**Change in volume per atom, substitution energy and distance to the site's neighbours of point defects in crystals that contain gallium**

The table below lists the change in volume per atom, substitution energy and distance to the site's neighbours of 13 point defects in crystals that contain gallium, all calculated with PBE+D3(BJ) in VASP.

| crystal | crystal structure | defect | change in volume (%) | substitution energy (eV) | mean distance to neighbours (Å) |
|---|---|---|---|---|---|
| Ga6In6TeSe9S2 | P31m | Sb-doped, cell of 24 atoms | 0.91 | 2.071 | 2.76 |
| GaIn3Se4 | P3m1 | Cl-doped, cell of 32 atoms | -0.09 | 0.233 | 2.74 |
| Ga4Te2SeS | P3m1 | Cl-doped, cell of 32 atoms | 1.33 | 0.626 | 2.69 |
| Ga4TeSe3 | P3m1 | Br-doped, cell of 32 atoms | -0.75 | -0.039 | 2.67 |
| Ga3InS4 | P3m1 | As-doped, cell of 32 atoms | 0.69 | 2.292 | 2.64 |
| Ga2TeSe | P-6m2 | Sb-doped, cell of 32 atoms | -1.03 | 1.168 | 2.62 |
| GaInSe2 | P-6m2 | Cd-doped, cell of 32 atoms | 0.19 | 0.753 | 2.62 |
| GaIn3Se2S2 | P3m1 | As-doped, cell of 32 atoms | -0.73 | 1.816 | 2.62 |
| GaSe | P-6m2 | Ge-doped, cell of 32 atoms | 0.77 | 1.517 | 2.54 |
| GaIn3Te2Se2 | P3m1 | Al-doped, cell of 32 atoms | -1.04 | -0.238 | 2.53 |
| Ga2SeS | P6_3mc | As-doped, −1.5% biaxial strain in the (0001) plane, cell of 32 atoms | -1.59 | 1.987 | 2.39 |
| GaInSeS | R3m | Zn-doped, cell of 28 atoms | -2.21 | 0.515 | 2.38 |
| Ga4Se3S | P3m1 | N-doped, cell of 32 atoms | -3.20 | 2.462 | 1.96 |

The change in volume per atom is largest for Cl-doped Ga4Te2SeS, at 1.33 %, and smallest for N-doped Ga4Se3S, at -3.20 %. If we order the crystals by distance to the site's neighbours, the change in volume per atom mostly increases along the list, so a larger distance to the site's neighbours tends to come with a larger change in volume per atom. A case that runs against it is Br-doped Ga4TeSe3, whose distance to the site's neighbours of 2.67 Å exceeds the 2.54 Å of Ge-doped GaSe, while its change in volume per atom of -0.75 % is smaller than the value for Ge-doped GaSe, 0.77 %. Although the distance to the site's neighbours of Cl-doped Ga4Te2SeS (2.69 Å) is close to that of Br-doped Ga4TeSe3 (2.67 Å), the two crystals differ clearly in change in volume per atom, with 1.33 % and -0.75 %.